The table below gives Fermi velocity and density of states near the Fermi level for 10 crystals of the CsCl type, calculated with WC using Elk. The structures used here are not relaxed with the same method. They were relaxed earlier with PBE.

| crystal | mean Fermi velocity (×10⁵ m/s) | DOS within 0.2 eV of the Fermi level (states/eV per atom) |
|---|---|---|
| CuSn | 12.1 | 0.4 |
| LiAu | 11.1 | 0.2 |
| SrTl | 7.6 | 0.6 |
| PbTe | 6.1 | 0.6 |
| SrHg | 6.0 | 0.7 |
| SrCd | 5.5 | 0.7 |
| TiPt | 3.9 | 1.4 |
| TiCo | 3.2 | 1.0 |
| VRu | 3.0 | 1.6 |
| GaCo | 2.6 | 0.6 |

The Fermi velocity and the density of states near the Fermi level mostly move in opposite directions: a higher Fermi velocity usually comes with a lower density of states near the Fermi level. Compare TiPt with GaCo. Although TiPt has the higher Fermi velocity (3.9 ×10⁵ m/s, against 2.6 ×10⁵ m/s), its density of states near the Fermi level of 1.4 states/eV per atom is higher than the 0.6 states/eV per atom of GaCo. The highest Fermi velocity here is that of CuSn, 12.1 ×10⁵ m/s, and the lowest is that of GaCo, 2.6 ×10⁵ m/s.